Films with (010) faces: work function and surface energy

For 11 films with (010) faces, the work function and surface energy were calculated with PBEsol using VASP, and the results are collected in the following table.

\begin{tabular}{lrrrr}
\hline
crystal & crystal structure & film & work function (eV) & surface energy (J/m²) \\
\hline
BaScGa8(010) & C2/m & 4.6 Å & 3.9 & 0.71 \\
Hf3TiN2(010) & Amm2 & 11.2 Å & 3.6 & 2.58 \\
AlGa2Sb3(010) & Imm2 & 6.5 Å & 4.8 & 0.57 \\
TiPtSi(010) & Pnma & 9.4 Å & 4.7 & 2.55 \\
NaCd(010) & Pmmn & 13.1 Å & 2.8 & 0.29 \\
ZrHfNbN3(010) & Imm2 & 8.9 Å & 2.6 & 1.68 \\
NbW2Mo(010) & Cmm2 & 4.5 Å & 4.6 & 3.10 \\
Al2B2SbAs3(010) & Cm & 5.6 Å & 5.1 & 0.80 \\
FeNiF4(010) & Cmmm & 6.7 Å & 5.6 & 0.40 \\
TiTa2NbO8(010) & Imm2 & 3.4 Å & 5.2 & 1.14 \\
TaW2Mo(010) & Cmm2 & 4.5 Å & 4.7 & 3.17 \\
\hline
\end{tabular}

The surface energy does not follow the work function in any evident way here. Of all the entries, ZrHfNbN3(010) shows the smallest work function and FeNiF4(010) the largest, with values of 2.6 eV and 5.6 eV respectively.